Calculated values of the formation energy, mean nearest-neighbour distance and density are given below for 13 crystals of space group R-3m. They were obtained with PBE, using the unnamed plane-wave code. The column of mean atomic masses is derived from the formulae and does not depend on the calculations.

\begin{tabular}{lrrrr}
\hline
crystal & formation energy (eV/atom) & mean atomic mass (u) & mean nearest-neighbour distance (Å) & density (g/cm³) \\
\hline
CoMo & 0.26 & 77 & 2.6494 & 9.64 \\
InCu & 0.18 & 89 & 2.7956 & 7.95 \\
GaSn & 0.07 & 94 & 3.1727 & 6.48 \\
Zn6As3P & 0.02 & 65 & 2.5058 & 5.28 \\
Zn2Cu5 & -0.03 & 64 & 2.5872 & 8.45 \\
CaSi2 & -0.39 & 32 & 2.6133 & 2.43 \\
TiMn2B6 & -0.51 & 25 & 1.9151 & 5.17 \\
LaTaP2Br2 & -0.53 & 90 & 2.6739 & 6.01 \\
TaNb6P7 & -0.62 & 68 & 2.5295 & 6.95 \\
LaTaP2Cl2 & -0.69 & 75 & 2.6080 & 5.39 \\
LaTaP2F2 & -1.41 & 70 & 2.4357 & 6.03 \\
MgZn3O4 & -1.62 & 36 & 2.1490 & 5.89 \\
HfTiO4 & -3.03 & 48 & 2.1117 & 7.85 \\
\hline
\end{tabular}

In general, a larger mean nearest-neighbour distance is accompanied by a higher mean atomic mass, although the relation is not strict. Comparison of CaSi2 with LaTaP2F2 shows a departure from this pattern. The mean nearest-neighbour distance of CaSi2 is larger (2.6133 Å compared with 2.4357 Å), whereas its mean atomic mass is lower (32 u compared with 70 u). The largest mean nearest-neighbour distance in the table is found for GaSn (3.1727 Å), and the smallest mean nearest-neighbour distance for TiMn2B6 (1.9151 Å).